**Calculated density of states near the Fermi level and degree of spin polarisation near the Fermi level for crystals that contain manganese**

Table of density of states near the Fermi level and degree of spin polarisation near the Fermi level, calculated with PBE in VASP, covering 8 crystals that contain manganese. The column of mean atomic mass was worked out from the formulae, not calculated.

| crystal | mean atomic mass (u) | DOS within 0.2 eV of the Fermi level (states/eV per atom) | degree of spin polarisation (%) |
|---|---|---|---|
| Mn3Zn2Cr3C2 (P4mm) | 48 | 0.98 | 23.4 |
| Mn3GeC (Pm-3m) | 50 | 0.68 | 35.6 |
| LuMnCoSi2 (I-4m2) | 69 | 0.96 | 57.4 |
| Mn5FeSn2 (Amm2) | 71 | 0.85 | 5.8 |
| MnCoNiPb (F-43m) | 95 | 0.82 | 42.1 |
| MnGaPtRu (F-43m) | 105 | 0.61 | 90.7 |
| MnPtAs (half-Heusler) | 108 | 0.28 | 75.3 |
| Zr3Hf4Mn (Pmm2) | 130 | 0.99 | 9.4 |

On the whole, crystals with a higher density of states near the Fermi level have a lower degree of spin polarisation near the Fermi level, though not without exception. The trend fails for Mn3Zn2Cr3C2 and Mn5FeSn2. Although the density of states near the Fermi level of Mn3Zn2Cr3C2 is higher (0.98 states/eV per atom, against 0.85 states/eV per atom), its degree of spin polarisation near the Fermi level is higher, at 23.4 % against 5.8 %.